We calculated the formation energy and density of states near the Fermi level of 9 crystals of space group F-43m that contain molybdenum with PBE, running the calculations in CP2K. The table gathers the results.

```
crystal,formation energy (eV/atom),DOS within 0.2 eV of the Fermi level (states/eV per atom)
TiCoNiMo,-0.035,1.32
TiNiWMo,-0.047,1.27
NbNiWMo,0.122,1.23
TiCoPtMo,-0.230,1.14
TaNiWMo,0.076,1.13
TiAlWMo,-0.119,1.05
TiAlCoMo,-0.029,1.00
AlNiWMo,-0.002,0.83
ScTaMo4,-0.014,0.51
```

Scanning the density of states near the Fermi level column, you will find the largest value for TiCoNiMo, at 1.32 states/eV per atom, and the smallest for ScTaMo4, at 0.51 states/eV per atom. The density of states near the Fermi level and the formation energy do not follow each other in any clear way across these crystals. Even with nearly equal density of states near the Fermi level, at 1.14 states/eV per atom for TiCoPtMo and 1.13 states/eV per atom for TaNiWMo, the two crystals differ clearly in formation energy, which is -0.230 eV/atom and 0.076 eV/atom. If we take only the crystals that contain titanium, there are 5 of them, and their mean density of states near the Fermi level is 1.16 states/eV per atom. The remaining ones come to 0.92 states/eV per atom.